I ran PBEsol calculations in the unnamed code for 16 crystals of four elements, and the table gives the resulting effective hole mass, Poisson's ratio, shear modulus and minimum direct gap.

```
crystal             hole mass (mₑ)  Poisson's ratio  shear modulus (GPa)  minimum direct gap (eV)
NaLiAl2S4 (C222_1)           1.081           0.3442                   12                      3.4
LiIn2CuTe4 (I-4)             0.196           0.3210                   15                      0.6
MgCd5SeS5 (P31m)             0.382           0.3690                   17                      1.3
Mg2GaCuSe4 (I-42m)           0.423           0.3452                   20                      0.9
MgZnCd2O4 (Amm2)             0.273           0.3941                   27                      0.4
Zn4TeSe2S (I-42m)            0.258           0.3037                   29                      1.3
Al2CuAsSe2 (I-4m2)           0.306           0.3100                   32                      0.7
Al3In2As2P3 (R3m)            0.231           0.2833                   37                      1.0
CaCdSi2O6 (C2/c)             2.215           0.3196                   39                      3.8
LaLuAl2O6 (P-3m1)            1.963           0.3277                   67                      3.6
LaTaSi2O8 (I-4m2)            1.244           0.3358                   71                      3.2
AlGa3In2N6 (P31m)            0.388           0.2839                   85                      1.2
Hf2GeSnO8 (Immm)             1.662           0.2959                  100                      2.0
Mg2SiGeO6 (R3)               2.185           0.2534                  110                      4.8
Sc3GaInN5 (R3m)              0.586           0.2732                  111                      1.7
YSc2Al2N5 (R-3m)             0.440           0.2400                  134                      1.3
```

Crystals with a higher shear modulus tend to have a lower Poisson's ratio, although the trend is not strict. One departure from the trend: LaTaSi2O8 has a higher shear modulus than Zn4TeSe2S (71 GPa versus 29 GPa), while its Poisson's ratio is higher (0.3358 versus 0.3037).

MgZnCd2O4 and NaLiAl2S4 do not follow the tendency either. For MgZnCd2O4 the shear modulus is higher (27 GPa, as opposed to 12 GPa for NaLiAl2S4), whereas its Poisson's ratio is higher, 0.3941 compared with 0.3442. Averaged over the 3 crystals that contain cadmium, the Poisson's ratio is 0.3609. For the rest of the table the mean is 0.3013. The highest Poisson's ratio in the table belongs to MgZnCd2O4 (0.3941), and the lowest to YSc2Al2N5 (0.2400).